**Calculated densities of states near the Fermi level of crystals that contain platinum**

The table lists the densities of states near the Fermi level of 8 crystals that contain platinum, calculated with WC in Elk. The calculations rest on structures relaxed earlier with PBEsol. The mean atomic mass requires no calculation, since the formula alone fixes it.

| crystal | structure | DOS within 0.2 eV of the Fermi level (states/eV per atom) | mean atomic mass (u) |
|---|---|---|---|
| PtSi | P2_13 | 0.2 | 112 |
| BaPtSb | P-6m2 | 0.7 | 151 |
| PtTe | R-3m | 0.5 | 161 |
| PtSi | Pnma | 0.2 | 112 |
| Pt2Si | P-62m | 0.2 | 139 |
| ScPt | CsCl type | 0.6 | 120 |
| NiPt2Sn | P4/mmm | 0.4 | 142 |
| Ti2Pt | antifluorite | 1.0 | 97 |

Ranked by mean atomic mass, the crystals show no orderly sequence in density of states near the Fermi level. The 3 crystals that contain silicon have a mean density of states near the Fermi level of 0.2 states/eV per atom, the others one of 0.6 states/eV per atom.